Below you will find 18 crystals that contain silver, together with their formation energy, maximum zone-centre phonon frequency without LO shift, volume per atom and minimum optical phonon frequency. These numbers were calculated using MACE 0.3.16 and MACE-MPA-0.

| crystal | structure | formation energy (eV/atom) | max. phonon at Γ, no LO shift (cm⁻¹) | volume per atom (Å³) | min. optical phonon at Γ (cm⁻¹) |
|---|---|---|---|---|---|
| Ag3NO4 | P-43n | -0.135 | 677 | 12.9 | -33.0 |
| Cu3AgO2 | R-3m | -0.437 | 587 | 14.5 | 57.3 |
| LiAg3O2 | Pn-3m | -0.341 | 311 | 15.0 | -146.4 |
| KAgO | R3m | -0.558 | 303 | 20.7 | 22.7 |
| Ni3Ag2 | R-3m | 0.217 | 255 | 13.8 | 47.4 |
| CoCuAg | P2_1/m | 0.273 | 231 | 13.9 | 70.0 |
| Mn2NiAg | P4/mmm | 0.106 | 218 | 14.6 | 106.0 |
| Co2Cu2Ag | C2/m | 0.275 | 211 | 12.9 | 118.1 |
| CoAgAu2 | Pmm2 | 0.247 | 168 | 16.5 | 50.4 |
| AgPt | WC type | -0.038 | 161 | 16.5 | 56.1 |
| Ga3Ag2 | P-3m1 | 0.036 | 153 | 19.6 | 45.2 |
| InCoAgAu | F-43m | 0.155 | 149 | 17.0 | 86.5 |
| GaInAgPt | F-43m | -0.052 | 141 | 18.3 | 31.6 |
| TaAg3 | Cu3Au type | 0.599 | 134 | 18.2 | 62.6 |
| In8AgAu | C222 | -0.062 | 132 | 25.8 | 29.2 |
| CuAgSn8 | C222 | 0.028 | 132 | 25.5 | 15.5 |
| GaAgTeSe | P4/mmm | -0.176 | 131 | 23.5 | -66.0 |
| AgPb3 | Cu3Au type | 0.080 | 67 | 28.3 | 31.9 |

Of the crystals in the table, TaAg3 has the highest formation energy, at 0.599 eV/atom, and KAgO has the lowest, at -0.558 eV/atom. The formation energy and the minimum optical phonon frequency tend to rise together in this table, although not without exception. Compare CuAgSn8 with Cu3AgO2. Although CuAgSn8 has the higher formation energy of the two (0.028 eV/atom and -0.437 eV/atom), its minimum optical phonon frequency of 15.5 cm⁻¹ is lower than the 57.3 cm⁻¹ of Cu3AgO2. Splitting the table in two is useful here: the 4 crystals that contain oxygen average -0.368 eV/atom in formation energy, and the others average 0.121 eV/atom. A word on reading the table: phonon frequencies listed as negative are really imaginary frequencies. Whenever one appears, the structure is not stable in this form.